## Maximum shift of a host atom and outward shift of the neighbours of point defects in crystals that contain nitrogen

The table below holds calculated values of maximum shift of a host atom and outward shift of the neighbours for 7 point defects in crystals that contain nitrogen. All of them come from PET-OMat-S+D3(BJ) runs in UPET.

| crystal | crystal structure | defect | max. shift of a host atom (Å) | mean outward shift of neighbours (Å) |
|---|---|---|---|---|
| GaN | wurtzite | N vacancy, cell of 35 atoms | 0.05 | -0.046 |
| SiGe5N8 | I-4 | N vacancy (next to 3 Ge), cell of 27 atoms | 0.13 | -0.097 |
| MgGa2GeN4 | I-4 | Mg vacancy, cell of 31 atoms | 0.15 | 0.147 |
| Al2InN3 | Cmc2_1 | N vacancy (next to 3 Al and 1 In), cell of 23 atoms | 0.20 | -0.019 |
| Si4GeSnN8 | Pm | Sn-on-Si antisite (site 1 of 4), cell of 28 atoms | 0.26 | 0.206 |
| Si3N4 | I-43d | Si-on-N antisite, cell of 28 atoms | 0.31 | 0.291 |
| Sc3InN4 | Cmmm | N vacancy (next to 1 In and 5 Sc), cell of 31 atoms | 0.34 | 0.021 |

The table shows a tendency for the maximum shift of a host atom to increase with the outward shift of the neighbours. Compare the Sn-on-Si antisite in Si4GeSnN8 with the N vacancy in Sc3InN4: the Sn-on-Si antisite in Si4GeSnN8 has the larger outward shift of the neighbours (0.206 Å versus 0.021 Å) but the smaller maximum shift of a host atom (0.26 Å versus 0.34 Å). The Si-on-N antisite in Si3N4 has the largest outward shift of the neighbours in the table, 0.291 Å, and the N vacancy in SiGe5N8 the smallest, -0.097 Å.